**Lattice parameter a, density of states near the Fermi level and density for crystals of space group R-3m that contain nitrogen**

Below are 11 crystals of space group R-3m that contain nitrogen with their lattice parameter a, density of states near the Fermi level and density. Each value was computed in VASP at the r2SCAN level.

```
crystal    a (Å)  DOS within 0.2 eV of the Fermi level (states/eV per atom)  density (g/cm³)
TaNb3N4     3.12                                                      0.441             10.0
Ti2Nb3N5    3.05                                                      0.436              7.2
HfVN2       3.10                                                      0.463             10.5
TaMoCN      3.14                                                      0.364             11.7
Hf5C2N3     3.23                                                      0.209             13.4
Zr5C2N3     3.28                                                      0.238              6.9
Zr2Ti2CN3   3.15                                                      0.330              6.3
GaBiN2      3.30                                                      0.058              9.8
Pb2IN       3.91                                                      0.097              8.9
Ti5C2N3     3.02                                                      0.313              5.2
Hf4CN3      3.21                                                      0.259             13.6
```

Of all entries, HfVN2 shows the highest density of states near the Fermi level, 0.463 states/eV per atom. At the other end is GaBiN2, with 0.058 states/eV per atom. A larger lattice parameter a usually goes with a lower density of states near the Fermi level in this table.

Not all pairs follow the trend. TaNb3N4 has a larger lattice parameter a than Ti5C2N3 (3.12 Å vs. 3.02 Å). Its density of states near the Fermi level is higher, though: 0.441 states/eV per atom vs. 0.313 states/eV per atom. Ti5C2N3 0.313 states/eV per atom, Zr5C2N3 0.238 states/eV per atom, Hf5C2N3 0.209 states/eV per atom. Here one element moves down its group, and the density of states near the Fermi level falls each time. Zr5C2N3 and GaBiN2 nearly match in lattice parameter a (3.28 Å, 3.30 Å). In density of states near the Fermi level they are well apart (0.238 states/eV per atom, 0.058 states/eV per atom).